**Calculated elastic constant C12, mean nearest-neighbour distance, shear modulus and elastic constant C33 of crystals of space group P3m1**

Below are 9 crystals of space group P3m1 with their elastic constant C12, mean nearest-neighbour distance, shear modulus and elastic constant C33. All values were calculated with PET-OMat-S using UPET 0.3.1.

| crystal | C12 (GPa) | mean nearest-neighbour distance (Å) | shear modulus (GPa) | C33 (GPa) |
|---|---|---|---|---|
| Hg8Te3Se4S | 32 | 2.7315 | 13.1 | 65.2 |
| AlGaBiSb | 27 | 2.7281 | 23.4 | 85.1 |
| InNiAgPd | 85 | 2.6774 | 26.0 | 192.7 |
| GaTlAsP | 38 | 2.5308 | 25.6 | 112.7 |
| Co6Ni5Rh | 136 | 2.4676 | 91.0 | 358.0 |
| Fe6Si3SnPb2 | 94 | 2.4509 | 53.8 | 210.9 |
| Mg3Zn5SeS7 | 46 | 2.3907 | 25.6 | 112.1 |
| Ta2W3CN4 | 206 | 2.1978 | 185.6 | 665.1 |
| TiNbV2N4 | 247 | 2.0066 | 72.8 | 505.7 |

The tendency is clear but not strict: a higher elastic constant C12 usually means a smaller mean nearest-neighbour distance. Compare Co6Ni5Rh with Mg3Zn5SeS7: elastic constant C12 136 GPa against 46 GPa, mean nearest-neighbour distance 2.4676 Å against 2.3907 Å. The elastic constant C12 of Co6Ni5Rh is higher, yet its mean nearest-neighbour distance is larger. Mean nearest-neighbour distance ranges from 2.0066 Å for TiNbV2N4 to 2.7315 Å for Hg8Te3Se4S.

Caution: not every crystal here is known to be makeable, and some exist only on paper.